Below are the electron affinity and ionisation energy of 10 films that contain indium. All values were calculated with LDA using CP2K. PBE was used beforehand to relax the crystal structures.

```
crystal               crystal structure    film  electron affinity (eV)  ionisation energy (eV)
AlIn2Cu3O6(100)                    C2/m   7.1 Å                   5.909                   6.027
In5As4N(11-20)                      R3m   4.2 Å                   4.012                   5.374
In5AsP4(100)                      I-4m2   6.4 Å                   4.740                   5.289
GaInAs2(11-20)                     P3m1   8.4 Å                   4.169                   5.215
InAlSb2(11-20)                     P3m1   9.1 Å                   4.059                   5.070
InCuO2(11-20)                      R-3m  10.1 Å                   4.985                   5.054
In5Sb2As2P(11-20)                   R3m   6.7 Å                   4.557                   5.016
Al3In3Sb2AsP3(10-10)               P31m  12.6 Å                   4.202                   4.820
GaIn3Sb4(010)                        Cm   6.9 Å                   4.569                   4.796
GaInSbAs(100)                      Pmm2  19.7 Å                   4.584                   4.662
```

The highest ionisation energy in the table belongs to AlIn2Cu3O6(100) (6.027 eV), the lowest to GaInSbAs(100) (4.662 eV). No clear relation between electron affinity and ionisation energy can be seen in this table. Of the crystals in the table, 5 contain antimony. Their mean ionisation energy is 4.873 eV, while the remaining ones average 5.392 eV.